Formation energy, volume per atom and density of crystals of space group Pmm2 that contain nitrogen

The table collects rev-vdW-DF2 results from CP2K for the formation energy, volume per atom and density of 6 crystals of space group Pmm2 that contain nitrogen.

| crystal | formation energy (eV/atom) | volume per atom (Å³) | density (g/cm³) |
|---|---|---|---|
| GaInSbN | 0.087 | 21.9 | 6.077 |
| B2AsN | 0.066 | 13.7 | 3.356 |
| Ta5NbN6 | -1.465 | 10.8 | 13.917 |
| Ta5MoN6 | -1.318 | 10.6 | 14.118 |
| Ta5WN6 | -1.296 | 10.6 | 15.264 |
| TiNbN2 | -1.480 | 10.4 | 6.747 |

Of all crystals listed, GaInSbN shows the largest volume per atom, at 21.9 Å³, while TiNbN2 shows the smallest, at 10.4 Å³. In most cases, the crystal with the larger volume per atom also has the higher formation energy. Ta5NbN6 departs from this trend: its volume per atom is larger than that of Ta5WN6 (10.8 Å³ against 10.6 Å³), yet its formation energy is lower (-1.465 eV/atom against -1.296 eV/atom).